## Density, mean nearest-neighbour distance and formation energy of crystals that contain tellurium

For 14 crystals that contain tellurium, the table gives the density, mean nearest-neighbour distance and formation energy. These are calculated values, obtained with PBEsol in VASP. The mean atomic mass column is read off the formula of each crystal and was not calculated.

```
crystal,structure,density (g/cm³),mean atomic mass (u),mean nearest-neighbour distance (Å),formation energy (eV/atom)
Mg4Te3Se,Pmm2,3.69,69.9,2.685,-0.910
Mg3Hg2Te5,I-4m2,5.45,111.2,2.797,-0.542
MgAg2SnTe4,Ama2,5.52,108.6,2.745,-0.257
BaCaMgTeO6,F-43m,5.60,42.5,2.117,-2.373
Cd5Te4Se,R3m,5.80,115.1,2.757,-0.403
Ge3Sn3Te2Se3S,Amm2,5.99,91.5,2.720,-0.249
ZnCu2GeTe4,Aem2,6.00,96.9,2.549,-0.100
AlAgTe2O8,P2/c,6.17,43.2,1.922,-1.288
Sn5Te3Se2,R-3m,6.48,113.4,3.060,-0.348
RbCu4Te3,P4/mmm,6.52,90.3,2.713,-0.229
ZnAgAuGeTe4,I-4,6.72,119.2,2.653,-0.106
AlTlHgTe4,I-4,6.75,134.6,2.703,-0.210
HgSn2Te2Se,P3m1,7.62,128.7,3.006,-0.234
CuRuTeSe,R3m,8.54,92.8,2.549,0.094
```

On the whole, the density is higher where the formation energy is higher, although this is a tendency and not a strict rule. MgAg2SnTe4 and AlAgTe2O8 go against this. Although MgAg2SnTe4 has the higher formation energy of the two (-0.257 eV/atom and -1.288 eV/atom), its density of 5.52 g/cm³ is lower than the 6.17 g/cm³ of AlAgTe2O8. The mean density is 5.06 g/cm³ for the 4 crystals that contain magnesium and 6.66 g/cm³ for all the others. Whether all of these crystals can be made is not something these calculations reveal. Some exist only on paper.